**Table of density and volume per atom: crystals that contain titanium**

This memo covers 9 crystals that contain titanium. Their density and volume per atom were calculated with the unnamed code using PBE, and the results are tabulated below. The mean atomic mass column comes from the formula alone and involves no calculation.

```
crystal     structure  mean atomic mass (u)  density (g/cm³)  volume per atom (Å³)
Mg3TiN3         Pm-3m                    23             3.39                  11.4
Ti3AlB3         P-3m1                    29             4.07                  11.8
Ti2GaS3         P-6m2                    44             4.19                  17.3
TiC3       Cu3Au type                    21             4.25                   8.2
Ti3PdSi          P4mm                    56             4.64                  19.9
Ti2O        CdI2 type                    37             5.02                  12.3
Hf2Ti2Ge3       P-6m2                    96             5.61                  28.3
TiTa        rock salt                   114             9.81                  19.4
TiW3       Cu3Au type                   150            15.08                  16.5
```

Hf2Ti2Ge3 shows the largest volume per atom in the table, at 28.3 Å³, whilst TiC3 shows the smallest, at 8.2 Å³. A larger volume per atom tends to go with a higher mean atomic mass, although not in every case. Ti3PdSi and TiW3 are an exception: the volume per atom of Ti3PdSi is larger (19.9 Å³ against 16.5 Å³), but its mean atomic mass of 56 u is lower than that of TiW3 (150 u).